Crystals that contain gallium compared by elastic constant C11, elastic constant C12 and estimated Vickers hardness

Here are 14 crystals that contain gallium, each with its elastic constant C11, elastic constant C12 and estimated Vickers hardness as calculated by LDA. The calculations were run in GPAW 26.7.0.

```
crystal       structure  C11 (GPa)  C12 (GPa)  estimated Vickers hardness (GPa)
GaInSb2           P-4m2       87.0         27                               3.8
AlGaIn2Sb4        P-42m       76.0         39                               4.0
GaIn2SbAs2        I-4m2      101.1         30                               4.2
GaInAs2           P-4m2      116.8         32                               5.1
AlGaSbAs           P3m1      119.9         44                               5.4
GaInAsP             R3m      131.6         48                               5.8
GaAlAs2            P3m1      137.4         52                               6.3
Ga4SbAs2P         P-42m      114.1         54                               6.4
AlGa2SbP2         I-4m2      146.0         32                               6.4
Al2GaAs2P         I-4m2      149.1         34                               6.7
GaAs        zinc blende      118.0         56                               6.7
GaAlP2             P3m1      162.9         62                               7.3
GaB2SbAs2          P3m1      203.2         51                              11.1
GaBP2              P3m1      220.7         56                              12.2
```

The elastic constant C11 and the estimated Vickers hardness are broadly linked, in that crystals with a higher elastic constant C11 mostly show a higher estimated Vickers hardness. Compare AlGaSbAs and Ga4SbAs2P: the elastic constant C11 is higher for AlGaSbAs (119.9 GPa, against 114.1 GPa), while the estimated Vickers hardness is lower (5.4 GPa, against 6.4 GPa).